Below are mean nearest-neighbour distance and surface energy for 17 films with (010) faces. Every value comes from MACE-MPA-0 calculations done in MACE.

```
crystal           crystal structure    film  mean nearest-neighbour distance (Å)  surface energy (J/m²)
Sb4Te3Se3(010)                 C2/m   8.3 Å                               2.7116                    0.2
GaInS3(010)                      Cm   3.8 Å                               2.2562                    0.3
La4S5O(010)                      Cm   6.4 Å                               2.6080                    0.7
NiPt5SiGe3(010)                Amm2   3.5 Å                               2.3567                    0.8
ZrS2(010)                    P2_1/c  12.7 Å                               2.4934                    0.8
LaCO(010)                      C2/m   5.9 Å                               1.9561                    0.9
Al5NiCu2Ag2(010)                 Cm   8.2 Å                               2.5013                    1.1
ZnGeN2(010)                  P2_1/c  15.9 Å                               1.8943                    1.3
Al5Cu3Rh2(010)                   Cm   6.1 Å                               2.4609                    1.4
Zn4Ni3Ag(010)                  Cmmm  18.0 Å                               2.5362                    1.6
Mg3ZnO4(010)                   C2/m   7.5 Å                               2.0543                    1.9
TiSi(010)                      Pnma  10.9 Å                               2.4480                    1.9
Hf4CN(010)                     Cmmm  15.1 Å                               2.2163                    2.0
Al2Ru(010)                     Fddd  10.0 Å                               2.5592                    2.0
W3MoSi8(010)                   Cmmm   7.8 Å                               2.5612                    2.3
TaNb2N3(010)                   Amm2   7.3 Å                               2.1418                    2.5
TaW(010)                       Cmmm  18.5 Å                               2.7764                    2.8
```

Plotted against each other, surface energy and mean nearest-neighbour distance scatter without a clear trend in this set. Range of mean nearest-neighbour distance: from 1.8943 Å for ZnGeN2(010) up to 2.7764 Å for TaW(010).